## Table of lattice parameter a, formation energy and density: crystals of space group P4/nmm that contain aluminium

The lattice parameter a, formation energy and density of 6 crystals of space group P4/nmm that contain aluminium were computed with UPET 0.3.1, using PET-OMat-S, and are shown in the following table.

| crystal | a (Å) | formation energy (eV/atom) | density (g/cm³) |
|---|---|---|---|
| AlNi | 3.1134 | -0.4319 | 5.6 |
| TiAl | 2.8758 | -0.1865 | 3.7 |
| TiAl4Cu | 3.9845 | 0.0335 | 3.3 |
| LiAlGe | 4.0622 | -0.2501 | 3.2 |
| NaAlGe | 4.1826 | -0.2026 | 3.1 |
| KAlGe | 4.3217 | -0.2043 | 2.9 |

No crystal in the table exceeds the lattice parameter a of KAlGe, which is 4.3217 Å, and none falls below that of TiAl, which is 2.8758 Å. On the whole, a larger lattice parameter a goes together with a lower density in this table.

One exception is AlNi. Its lattice parameter a is larger than that of TiAl (3.1134 Å against 2.8758 Å), and still its density, at 5.6 g/cm³, is higher than that of TiAl, at 3.7 g/cm³. If we separate the 3 crystals that contain germanium from the rest, their mean lattice parameter a is 4.1888 Å, against 3.3246 Å for the rest.